We calculated the lattice parameter a, maximum zone-centre phonon frequency without LO shift and formation energy of 7 crystals of space group P6_3/mcm with PBE, running the calculations in the unnamed code. The table gathers the results.

```
crystal  a (Å)  max. phonon at Γ, no LO shift (cm⁻¹)  formation energy (eV/atom)
La5In3   9.647                                115.91                      -0.363
La5Sn3   9.539                                130.57                      -0.695
La5Pb3   9.632                                116.59                      -0.562
Y5Si3B   8.551                                387.20                      -0.570
Y5Si3Ge  8.760                                254.13                      -0.689
Ba6GaN5  7.085                                558.96                      -0.435
La5Sb3   9.563                                141.82                      -1.006
```

Plotting formation energy against maximum zone-centre phonon frequency without LO shift for these crystals would give no clear trend. Scanning the formation energy column, you will find the largest value for La5In3, at -0.363 eV/atom, and the smallest for La5Sb3, at -1.006 eV/atom.